Calculated volume per atom, density of states near the Fermi level and density of crystals that contain silicon

We calculated the volume per atom, density of states near the Fermi level and density of 13 crystals that contain silicon with r2SCAN in VASP. The results are collected in the table below. The mean atomic mass in the table is not a result of the calculations. It follows directly from the chemical formula.

```
crystal	volume per atom (Å³)	mean atomic mass (u)	DOS within 0.2 eV of the Fermi level (states/eV per atom)	density (g/cm³)
CdCuSiGeO6 (R3)	10.1	37	0.314	6.1
Zr2NbSiC4 (P3m1)	14.3	44	0.376	5.1
HfV2Si6 (C222)	13.7	50	0.283	6.0
SiGe (Iba2)	19.6	50	0.074	4.3
HfTi5Si4 (P4/m)	15.6	53	0.727	5.6
CdSi2 (R-3m)	20.2	56	0.301	4.6
ZrHfTi2Si4 (Pmm2)	16.4	60	0.414	6.0
Co2Ni2SiGe3 (Pm)	12.7	60	0.287	7.8
PdSiGe (P4/nmm)	16.3	69	0.557	7.0
CoNi2W2Si4 (P3m1)	13.9	73	0.289	8.7
WSiC (I4mm)	12.6	75	0.586	9.8
Ru3WSi2 (P4/mmm)	13.1	91	0.334	11.5
HfRuSi (P-62m)	15.5	103	0.391	11.0
```

Of all crystals in the table, Ru3WSi2 has the highest density and SiGe the lowest. The table shows a tendency for the mean atomic mass to increase with the density. Some crystals do not fit this tendency.

Compare CdCuSiGeO6 and CdSi2. CdCuSiGeO6 has the higher density, 6.1 g/cm³ against 4.6 g/cm³. Its mean atomic mass, however, is lower: 37 u against 56 u. At first it may seem odd that CdSi2 has the heavier atoms but the lower density. Density, however, is the mean atomic mass divided by the volume per atom. The volume per atom of CdSi2 is 20.2 Å³, against 10.1 Å³ for CdCuSiGeO6, and this difference in volume is large enough to decide the comparison. The mean density is 10.0 g/cm³ for the 3 crystals that contain tungsten and 6.3 g/cm³ for the crystals that do not.